Change in volume per atom and maximum gap near the Fermi level of point defects in crystals that contain oxygen

For 11 point defects in crystals that contain oxygen, the table gives the change in volume per atom and maximum gap near the Fermi level as calculated with r2SCAN using VASP 6.6.1.

| crystal | crystal structure | defect | change in volume (%) | max. gap near the Fermi level (eV) |
|---|---|---|---|---|
| HfSn3O8 | Pmmm | V-doped, cell of 24 atoms | −2.40 | 0.83 |
| ZrO2 | P2_1/c | Rh-doped, cell of 24 atoms | −0.75 | 1.49 |
| BaZrO3 | cubic perovskite | Ca-doped, cell of 35 atoms | −0.66 | 3.77 |
| Na2Ta4O11 | R-3c | Ag-doped, cell of 34 atoms | 0.19 | 3.34 |
| AlInO3 | R32 | 12.5% Sn | 0.82 | 2.89 |
| Mg2ZnO3 | P-6m2 | Ga-doped, cell of 36 atoms | 0.87 | 2.30 |
| Ti3N2O3 | Cm | 8.33% Nb | 1.04 | 1.99 |
| AlInCu2O4 | R-3m | Ge-doped, cell of 32 atoms | 2.57 | 0.36 |
| Ga2O3 | C2/m | 12.5% Sn | 5.17 | 1.81 |
| RbKAl2Ge2O8 | P3 | 12.5% H | 6.01 | 2.26 |
| SiO2 | rutile | 25% H | 11.79 | 3.04 |

In this table, the change in volume per atom and the maximum gap near the Fermi level show no clear relation. At 3.77 eV, the maximum gap near the Fermi level of Ca-doped BaZrO3 is the largest in the table. That of Ge-doped AlInCu2O4, at 0.36 eV, is the smallest.